**Volume per atom and formation energy of crystals that contain lead**

The table below lists the volume per atom and formation energy of 9 crystals that contain lead, all calculated with PBE in SIESTA 5.4.2.

```
crystal      structure  volume per atom (Å³)  formation energy (eV/atom)
ZrHf2Pb3O9          Cm                14.818                       −2.56
Ag2SnPbI6         P4/m                43.622                       −0.36
CdNi6Hg2Pb3      P-6m2                18.343                        0.08
Ge4Sn3Pb          Amm2                31.471                        0.08
BaHf2PbO6         Amm2                14.784                       −3.01
Mg10CdPb         P-62m                23.184                       −0.04
ScVPb2O6        P4/mmm                12.977                       −2.15
GePb7            P-43m                41.733                        0.27
ZrSn2Pb3O9          Cm                14.824                       −1.71
```

Crystals with a larger volume per atom tend to have a higher formation energy as well. Compared with CdNi6Hg2Pb3, Ag2SnPbI6 has a larger volume per atom (43.622 Å³ vs. 18.343 Å³) and still a lower formation energy (−0.36 eV/atom vs. 0.08 eV/atom), contrary to the trend.